The following table collects minimum direct gaps for 7 crystals that contain tungsten. These are calculated values, obtained with rSCAN using GPAW. These calculations start from structures that had been relaxed with PBE, not with the method used for the values themselves. We should keep in mind that the mean atomic mass is taken from the formula. It is not a calculated result.

| crystal | structure | mean atomic mass (u) | minimum direct gap (eV) |
|---|---|---|---|
| WO3 | P4/nmm | 58.0 | 0.890 |
| WO3 | ReO3 type | 58.0 | 1.966 |
| Ba3WS6 | Fm-3m | 78.8 | 0.361 |
| W3TeO12 | Pmmm | 54.4 | 1.562 |
| W3MoO12 | Pmmm | 52.5 | 0.645 |
| WO3 | P6/mmm | 58.0 | 1.663 |
| WSnO5 | I4mm | 54.6 | 2.661 |

If we compare the mean atomic mass with the minimum direct gap, no clear pattern appears in this set of crystals. Although W3TeO12 and WSnO5 differ little in mean atomic mass (54.4 u against 54.6 u), their minimum direct gaps are clearly apart: 1.562 eV against 2.661 eV. Of all the crystals listed, WSnO5 has the largest minimum direct gap, at 2.661 eV. The smallest minimum direct gap belongs to Ba3WS6, at 0.361 eV.